Maximum atomic spin moment and volume per atom of crystals of three elements

Using VASP at the PBEsol level, we obtain the maximum atomic spin moment and volume per atom for 16 crystals of three elements. The table below summarizes them.

| crystal | structure | max. spin moment of an atom (μB) | volume per atom (Å³) |
|---|---|---|---|
| FeNiP4 | P2/m | 0.584 | 12.883 |
| Co2NiCu | R-3m | 1.568 | 10.605 |
| MnFe5Ni6 | P4/mmm | 2.521 | 10.712 |
| TaVN2 | P4/mmm | 0.639 | 9.651 |
| CoNi2Pt | Cmmm | 1.841 | 11.774 |
| La3TiO6 | P-62m | 0.452 | 19.801 |
| VSnO4 | Cmmm | 1.000 | 10.962 |
| Na2IrO3 | C2/m | 0.598 | 11.316 |
| Sm2TeO2 | I4/mmm | 5.116 | 19.761 |
| SrCr7O12 | Im-3 | 2.990 | 9.819 |
| V6GaGe | Pm-3 | 0.172 | 13.112 |
| GdInO3 | P-3m1 | 6.771 | 13.034 |
| ZrVSe4 | P4/mmm | 1.851 | 21.170 |
| Co2NiAg | P3m1 | 1.674 | 12.087 |
| Gd2BiO2 | I4/mmm | 6.764 | 20.236 |
| Fe3Ni2Rh | P3m1 | 2.801 | 11.585 |

Among these crystals, ZrVSe4 has the largest volume per atom, 21.170 Å³, and TaVN2 the smallest, 9.651 Å³. We find no clear connection between the maximum atomic spin moment and the volume per atom of these crystals. For GdInO3 the maximum atomic spin moment is 6.771 μB, for Gd2BiO2 it is 6.764 μB, almost the same. The volume per atom, in contrast, differs clearly: 13.034 Å³ and 20.236 Å³.